Density of states near the Fermi level, volume per atom and Fermi velocity for crystals of three elements

For 14 crystals of three elements, the density of states near the Fermi level, volume per atom and Fermi velocity were calculated in VASP 6.6.1 with PBEsol. The results are tabulated here.

<table>
<tr><th>crystal</th><th>DOS within 0.2 eV of the Fermi level (states/eV per atom)</th><th>volume per atom (Å³)</th><th>mean Fermi velocity (×10⁵ m/s)</th></tr>
<tr><td>NaCaO2 (P4/mmm)</td><td>1.6</td><td>13.33</td><td>1.02</td></tr>
<tr><td>TbZn2Ga (Heusler)</td><td>1.9</td><td>17.60</td><td>1.33</td></tr>
<tr><td>Co2NCl (P3m1)</td><td>1.0</td><td>12.27</td><td>1.46</td></tr>
<tr><td>Ti2NiCu (P4/mmm)</td><td>1.4</td><td>13.52</td><td>2.32</td></tr>
<tr><td>HfWB (P3m1)</td><td>0.8</td><td>14.41</td><td>3.36</td></tr>
<tr><td>MnCuPt (P3m1)</td><td>0.8</td><td>13.39</td><td>3.83</td></tr>
<tr><td>InBiS2 (P-6m2)</td><td>0.2</td><td>27.86</td><td>3.96</td></tr>
<tr><td>Al2TeC (P-4m2)</td><td>0.2</td><td>18.65</td><td>4.36</td></tr>
<tr><td>ZnGeAs2 (R3m)</td><td>0.2</td><td>22.61</td><td>4.88</td></tr>
<tr><td>TaRuN2 (P3m1)</td><td>0.4</td><td>12.23</td><td>5.48</td></tr>
<tr><td>MoSiN2 (R-3m)</td><td>0.3</td><td>8.80</td><td>5.69</td></tr>
<tr><td>CaLiGa2 (F-43m)</td><td>0.5</td><td>18.82</td><td>5.72</td></tr>
<tr><td>Ta2GeC (R-3m)</td><td>0.6</td><td>14.20</td><td>5.74</td></tr>
<tr><td>MgSiAs2 (R-3m)</td><td>0.4</td><td>18.68</td><td>6.48</td></tr>
</table>

In most cases, the Fermi velocity is lower where the density of states near the Fermi level is higher. Compare Ta2GeC and InBiS2: density of states near the Fermi level 0.6 states/eV per atom against 0.2 states/eV per atom, Fermi velocity 5.74 ×10⁵ m/s against 3.96 ×10⁵ m/s. Despite the higher density of states near the Fermi level, Ta2GeC has the higher Fermi velocity.